Survey of effective electron mass and band gap in crystals that contain indium

We ran r2SCAN+D3(BJ) calculations in GPAW 26.7.0 for 17 crystals that contain indium. The table gives the resulting effective electron mass and band gap for each of them. Keep in mind that these calculations say nothing about whether every crystal here can be made. Some are known only on paper.

```
crystal               electron mass (mₑ)  band gap (eV)
In3AsP2 (Imm2)                     0.055            0.8
In2TeSe (Cm)                       0.110            0.7
AlIn3P4 (Cm)                       0.123            1.6
In8Se7S (Pm)                       0.125            0.9
In6Se5S (Cm)                       0.127            0.9
In8TeSe4S3 (P3m1)                  0.135            0.6
In4TeSe2S (Cm)                     0.137            0.8
In2SeS (R3m)                       0.145            1.0
Ga5In3Se6S2 (P3m1)                 0.152            1.2
In2SeS (Pnma)                      0.152            1.1
Ga7InSe7S (P3m1)                   0.163            1.4
GaInS2 (R3m)                       0.198            1.5
GaInS3 (Cmc2_1)                    0.243            2.3
Mg2In2Te2Se3 (P-3m1)               0.293            1.6
In2Ge4O11 (P-1)                    0.328            1.6
In5BiS9 (Cm)                       0.514            1.5
Ga3InS4 (P3m1)                     0.555            1.8
```

The effective electron mass spans from 0.055 mₑ for In3AsP2 up to 0.555 mₑ for Ga3InS4. As a rule, though not without exceptions, a crystal with a larger band gap in this table also has a larger effective electron mass. Compare AlIn3P4 with In2SeS (Pnma): the band gap is larger for AlIn3P4 (1.6 eV against 1.1 eV), while the effective electron mass is smaller (0.123 mₑ against 0.152 mₑ). Splitting the table helps here: crystals that contain selenium (10 of them) average 0.154 mₑ in effective electron mass, the remaining ones 0.288 mₑ.